Calculated formation energy and mean nearest-neighbour distance of crystals of space group P3m1

The table lists the formation energy and mean nearest-neighbour distance of 9 crystals of space group P3m1, calculated with PET-MAD-S 1.6 in UPET.

```
crystal      formation energy (eV/atom)  mean nearest-neighbour distance (Å)
GaAlN2                          -1.1584                               1.9063
Nb2VCN2                         -1.0275                               2.1737
Al3Ga2In3N8                     -0.7329                               1.9585
B4PN3                           -0.7079                               1.6051
Al3As2N                         -0.5422                               2.1755
CaAlSiH                         -0.4591                               2.0855
Hg3SeS2                         -0.2311                               2.5950
InCuPdBi                        -0.1704                               2.6737
Nb2W3Mo                         -0.0398                               2.7656
```

In general, the mean nearest-neighbour distance is larger where the formation energy is higher. Contrary to this tendency, the mean nearest-neighbour distance of B4PN3 (1.6051 Å) is smaller than that of Nb2VCN2 (2.1737 Å), even though the formation energy of B4PN3 (-0.7079 eV/atom) is higher than that of Nb2VCN2 (-1.0275 eV/atom). The mean nearest-neighbour distance is largest for Nb2W3Mo, at 2.7656 Å, and smallest for B4PN3, at 1.6051 Å.